### Computed lattice parameter c, density and minimum direct gap of crystals of the NiAs type

Calculations with r2SCAN in the unnamed plane-wave code gave the lattice parameter c, density and minimum direct gap shown here. The table contains 13 crystals of the NiAs type.

```json
[
  {"crystal": "AlN", "c (Å)": 4.84, "density (g/cm³)": 4.05, "minimum direct gap (eV)": 5.9},
  {"crystal": "GaN", "c (Å)": 5.03, "density (g/cm³)": 7.24, "minimum direct gap (eV)": 2.3},
  {"crystal": "CaTe", "c (Å)": 7.64, "density (g/cm³)": 4.24, "minimum direct gap (eV)": 2.4},
  {"crystal": "ZnS", "c (Å)": 5.88, "density (g/cm³)": 4.93, "minimum direct gap (eV)": 2.4},
  {"crystal": "PbTe", "c (Å)": 7.93, "density (g/cm³)": 7.84, "minimum direct gap (eV)": 0.5},
  {"crystal": "MnTe", "c (Å)": 6.62, "density (g/cm³)": 6.19, "minimum direct gap (eV)": 1.3},
  {"crystal": "MgTe", "c (Å)": 6.86, "density (g/cm³)": 4.79, "minimum direct gap (eV)": 2.7},
  {"crystal": "MgSe", "c (Å)": 6.42, "density (g/cm³)": 4.17, "minimum direct gap (eV)": 3.3},
  {"crystal": "MnSe", "c (Å)": 6.27, "density (g/cm³)": 5.64, "minimum direct gap (eV)": 1.6},
  {"crystal": "BeSe", "c (Å)": 5.55, "density (g/cm³)": 4.92, "minimum direct gap (eV)": 3.0},
  {"crystal": "BaS", "c (Å)": 7.79, "density (g/cm³)": 4.23, "minimum direct gap (eV)": 2.8},
  {"crystal": "BaO", "c (Å)": 6.62, "density (g/cm³)": 6.20, "minimum direct gap (eV)": 2.9},
  {"crystal": "CdSe", "c (Å)": 6.66, "density (g/cm³)": 6.82, "minimum direct gap (eV)": 0.6}
]
```

A higher density tends to go with a smaller minimum direct gap. The rule does not hold for every pair. BaO and CaTe form an exception. The density of BaO is 6.20 g/cm³, against 4.24 g/cm³ for CaTe. The minimum direct gap of BaO is 2.9 eV, which is larger than the 2.4 eV of CaTe.